### Computed minimum direct gap, elastic constant C33 and transverse speed of sound for crystals of space group P4/mmm that contain oxygen

The minimum direct gap, elastic constant C33 and transverse speed of sound of 8 crystals of space group P4/mmm that contain oxygen were computed at the PBE level with VASP. The table below gives the results.

| crystal | minimum direct gap (eV) | C33 (GPa) | transverse speed of sound (km/s) |
|---|---|---|---|
| BaZr2PbO6 | 3.371 | 293.9 | 3.45 |
| NaLaSn2O6 | 1.888 | 267.7 | 3.52 |
| KLaSn2O6 | 1.673 | 271.4 | 3.67 |
| CaTiSeO2 | 1.128 | 141.6 | 3.92 |
| Sr3Zr2SnO9 | 3.054 | 302.7 | 4.03 |
| Ba2NbAlO6 | 0.826 | 204.1 | 4.04 |
| Sr2ScNbO6 | 0.952 | 273.9 | 4.12 |
| LiLaTi2O6 | 2.200 | 303.9 | 4.23 |

The elastic constant C33 mostly rose with the minimum direct gap across the table. BaZr2PbO6 and LiLaTi2O6 went against this tendency. BaZr2PbO6 had the larger minimum direct gap (3.371 eV against 2.200 eV), yet its elastic constant C33 (293.9 GPa) was lower than that of LiLaTi2O6 (303.9 GPa). The largest minimum direct gap in the table belonged to BaZr2PbO6 (3.371 eV), the smallest to Ba2NbAlO6 (0.826 eV).